The table lists the formation energy, volume per atom and bulk modulus of 11 crystals of space group Cm that contain selenium, as calculated with PET-OMat-S in UPET.

| crystal | formation energy (eV/atom) | volume per atom (Å³) | bulk modulus (GPa) |
|---|---|---|---|
| Mg5Se2S3 | −1.3472 | 24.571 | 49.9 |
| Mg3Zn3Se5S | −0.9770 | 24.640 | 50.8 |
| Mg3Cd3SeS5 | −1.0089 | 25.207 | 51.9 |
| Ag2As2Se3S3 | 0.0116 | 25.670 | 16.9 |
| MgPb4SeS4 | −0.6823 | 25.851 | 48.1 |
| MgCd3HgSe5 | −0.6590 | 29.455 | 44.0 |
| Cd12TeSe9S2 | −0.6103 | 29.726 | 44.9 |
| TaBiSe4 | −0.4150 | 29.789 | 15.9 |
| Cd6Te2SeS3 | −0.5588 | 29.917 | 44.2 |
| ZnCd3Te2Se2 | −0.5330 | 31.224 | 40.5 |
| BiSb3Te5Se | −0.1710 | 35.066 | 10.1 |

Among these crystals, the bulk modulus of Mg3Cd3SeS5 is the highest, at 51.9 GPa. That of BiSb3Te5Se is the lowest, at 10.1 GPa. The formation energy broadly runs against the bulk modulus: where the bulk modulus is higher, the formation energy is mostly lower. An exception is found in Mg3Zn3Se5S and Mg5Se2S3: although the bulk modulus of Mg3Zn3Se5S is higher (50.8 GPa against 49.9 GPa), its formation energy is higher than that of Mg5Se2S3 (−0.9770 eV/atom against −1.3472 eV/atom). Averaged over the 5 crystals that contain magnesium, the bulk modulus is 48.9 GPa. For the remaining crystals the mean is 28.8 GPa. It should be borne in mind that such calculations do not establish whether every one of these crystals can be made. Some are known only on paper.